We calculated the lattice parameters a of 10 crystals of the Cu3Au type that contain selenium with PBE, running the calculations in VASP. The table gathers the results. Note the difference in origin: the mean atomic mass follows from the formula, not from the calculations.

\begin{tabular}{lrr}
\hline
crystal & mean atomic mass (u) & a (Å) \\
\hline
Cu3Se & 67.40 & 3.81 \\
Pb3Se & 175.14 & 4.91 \\
BeSe3 & 61.48 & 4.22 \\
AsSe3 & 77.96 & 4.33 \\
Ta3Se & 155.46 & 4.14 \\
Ru3Se & 95.55 & 3.87 \\
Ti3Se & 55.64 & 3.99 \\
Ga3Se & 72.03 & 4.43 \\
Ca3Se & 49.80 & 5.05 \\
Sn3Se & 108.78 & 4.75 \\
\hline
\end{tabular}

Scanning the lattice parameter a column, you will find the largest value for Ca3Se, at 5.05 Å, and the smallest for Cu3Se, at 3.81 Å. For lattice parameter a and mean atomic mass, this table shows no clear relation.